### Films that contain phosphorus, calculated surface energy and mean nearest-neighbour distance

Below are the surface energy and mean nearest-neighbour distance of 11 films that contain phosphorus, as calculated using MACE-MPA-0 in MACE.

```
crystal            crystal structure    film  surface energy (J/m²)  mean nearest-neighbour distance (Å)
LiPS3(110)                      C2/m  22.5 Å                    0.0                                 2.14
GaIn4As2P3(11-20)                R3m   8.3 Å                    0.5                                 2.52
AlGa2P2N(11-20)                 P3m1   7.3 Å                    0.5                                 2.12
In5AsP4(100)                    Imm2   6.4 Å                    0.5                                 2.55
Al4SbAs2P(11-20)                 R3m  10.2 Å                    0.6                                 2.43
LaP(001)                   rock salt  12.0 Å                    0.6                                 2.95
AlInP2(010)                       Cm  10.0 Å                    0.6                                 2.41
Al2AsP(11-20)                    R3m  17.8 Å                    0.7                                 2.38
AlB2P3(110)                   Cmc2_1   5.2 Å                    0.8                                 1.98
Ru2SbP(100)                   Pmn2_1   7.9 Å                    1.2                                 2.40
NbP(110)                      I4_1md   4.7 Å                    1.7                                 2.48
```

The mean nearest-neighbour distance shows no clear dependence on the surface energy in these results.